# Values of density of states near the Fermi level, mean nearest-neighbour distance, work function and surface energy in films with (110) faces

We computed the density of states near the Fermi level, mean nearest-neighbour distance, work function and surface energy of 9 films with (110) faces at the r2SCAN level in the unnamed code, and the table gathers the values.

```
crystal       crystal structure    film  DOS within 0.2 eV of the Fermi level (states/eV per atom)  mean nearest-neighbour distance (Å)  work function (eV)  surface energy (J/m²)
CuSe(110)           zinc blende   9.6 Å                                                      0.752                                2.322                5.95                    0.5
FeSi(110)             CsCl type   5.8 Å                                                      0.647                                2.345                4.93                    2.0
TaC(110)            zinc blende   3.4 Å                                                      1.019                                2.005                4.43                    2.6
TiAlCu2(110)               P4mm   8.3 Å                                                      0.821                                2.478                4.33                    1.7
TiSiGe(110)                Fdd2   6.4 Å                                                      0.576                                2.559                4.29                    1.7
Ti2ZnSn(110)               Pmmm  11.8 Å                                                      0.975                                2.799                4.24                    1.3
GaIn(110)             CsCl type  10.0 Å                                                      0.433                                3.007                3.92                    0.3
ZrSi2(110)                 Fddd  11.0 Å                                                      0.390                                2.550                3.75                    2.0
HfC(110)              rock salt   8.2 Å                                                      0.347                                2.241                3.72                    3.9
```

Crystals with a larger work function mostly show a higher density of states near the Fermi level too, although not every pair need follow this. One exception is given by FeSi(110) and Ti2ZnSn(110): the work function is larger for FeSi(110) (4.93 eV) than for Ti2ZnSn(110) (4.24 eV), while the density of states near the Fermi level is lower for FeSi(110) (0.647 states/eV per atom) than for Ti2ZnSn(110) (0.975 states/eV per atom). For TiSiGe(110) and Ti2ZnSn(110) the work function is nearly the same, 4.29 eV and 4.24 eV, whereas the density of states near the Fermi level differs clearly: 0.576 states/eV per atom for TiSiGe(110) and 0.975 states/eV per atom for Ti2ZnSn(110). Of all the entries, TaC(110) reaches the highest density of states near the Fermi level (1.019 states/eV per atom), while HfC(110) has the lowest density of states near the Fermi level (0.347 states/eV per atom).